# Results for crystals of space group I-4: band gap, shear modulus and Debye temperature

Listed below are 12 crystals of space group I-4 together with their band gap, shear modulus and Debye temperature. These values were obtained from LDA calculations in SIESTA 5.4.2.

\begin{tabular}{lrrr}
\hline
crystal & band gap (eV) & shear modulus (GPa) & elastic Debye temperature (K) \\
\hline
Zn2SiSnP4 & 1.0 & 48.5 & 416.90 \\
Ca2WMoO8 & 3.4 & 28.9 & 332.77 \\
Mg2SiGeAs4 & 1.1 & 26.7 & 302.18 \\
Zn2GeSnAs4 & 0.0 & 35.3 & 293.79 \\
BaSrW2O8 & 4.3 & 30.4 & 288.97 \\
ZnAlCdAgS4 & 1.7 & 22.9 & 278.12 \\
NaAl2AgSe4 & 1.8 & 10.9 & 186.02 \\
CdCuAgGeTe4 & 0.0 & 16.8 & 180.04 \\
GaInAg2Te4 & 0.2 & 16.8 & 176.71 \\
NaGa2AgSe4 & 0.9 & 10.6 & 170.18 \\
AlCdAgHgTe4 & 0.6 & 15.6 & 166.94 \\
MgCd2HgTe4 & 0.8 & 12.8 & 152.27 \\
\hline
\end{tabular}

Of the crystals in the table, Zn2SiSnP4 has the highest Debye temperature, at 416.90 K, and MgCd2HgTe4 has the lowest, at 152.27 K. A tendency is apparent: where the Debye temperature is higher, the shear modulus is usually higher as well. One exception is Ca2WMoO8, compared with Zn2GeSnAs4. Although the Debye temperature of Ca2WMoO8 is higher (332.77 K against 293.79 K), its shear modulus (28.9 GPa) is lower than that of Zn2GeSnAs4 (35.3 GPa). Another case of this kind is found in Mg2SiGeAs4 and BaSrW2O8. The Debye temperature of Mg2SiGeAs4, 302.18 K, is higher than that of BaSrW2O8, 288.97 K. Nevertheless, the shear modulus of Mg2SiGeAs4 (26.7 GPa) is lower than that of BaSrW2O8 (30.4 GPa). For the 4 crystals in the table that contain tellurium, the mean Debye temperature amounts to 168.99 K. The remaining crystals average 283.62 K.